## Formation energy and minimum direct gap of crystals of space group P4/mmm that contain oxygen

In the table, 11 crystals of space group P4/mmm that contain oxygen are given with their formation energy and minimum direct gap, which were obtained from PBE calculations in ABINIT. Unlike the other columns, the mean atomic mass follows directly from the formula.

| crystal | formation energy (eV/atom) | minimum direct gap (eV) | mean atomic mass (u) |
|---|---|---|---|
| KYHf2O6 | -3.13 | 3.4 | 58 |
| Sr2ZrSnO6 | -2.68 | 2.6 | 48 |
| Mg2HfTiO6 | -2.51 | 1.1 | 37 |
| BaTi2PbO6 | -2.68 | 1.9 | 54 |
| CsYHf2O6 | -3.05 | 3.3 | 67 |
| BaSrZr2O6 | -3.24 | 3.5 | 50 |
| Sr2ZrHfO6 | -3.26 | 3.7 | 54 |
| Sr2HfTiO6 | -3.21 | 2.2 | 50 |
| SrSn2PbO6 | -1.69 | 1.9 | 63 |
| LiYHf2O6 | -3.05 | 3.4 | 55 |
| Ba2SrHf3O9 | -3.32 | 3.9 | 69 |

The minimum direct gap of Ba2SrHf3O9, 3.9 eV, is the largest value in the table. At the other end, 1.1 eV is obtained for Mg2HfTiO6. When the crystals are compared by minimum direct gap, those with the larger values are mostly found to have a lower formation energy. An exception is found for LiYHf2O6 and Sr2HfTiO6: the minimum direct gap of LiYHf2O6 is larger (3.4 eV against 2.2 eV), yet its formation energy is higher (-3.05 eV/atom against -3.21 eV/atom).